**Crystals of space group I-42d: calculated mean nearest-neighbour distance and band gap**

This table gives the mean nearest-neighbour distance and band gap of 10 crystals of space group I-42d, as obtained from AM05 calculations carried out in VASP.

```
crystal  mean nearest-neighbour distance (Å)  band gap (eV)
AlAgTe2                                 2.67            1.1
LiAlTe2                                 2.67            2.4
CdSnAs2                                 2.63            0.0
AlAgSe2                                 2.46            1.1
Ga2GeSe                                 2.46            0.3
LiAlSe2                                 2.44            3.1
ZnGeP2                                  2.34            1.1
LiAlS2                                  2.31            3.5
GaAlN2                                  1.91            2.9
LiAlO2                                  1.83            5.1
```

Among the crystals in the table, LiAlO2 has the largest band gap (5.1 eV) and CdSnAs2 has the smallest band gap (0.0 eV). In most cases, a larger band gap goes together with a smaller mean nearest-neighbour distance. A comparison of LiAlTe2 with Ga2GeSe runs against this tendency: LiAlTe2 has a larger band gap (2.4 eV against 0.3 eV), and yet its mean nearest-neighbour distance, 2.67 Å, is larger than the 2.46 Å of Ga2GeSe.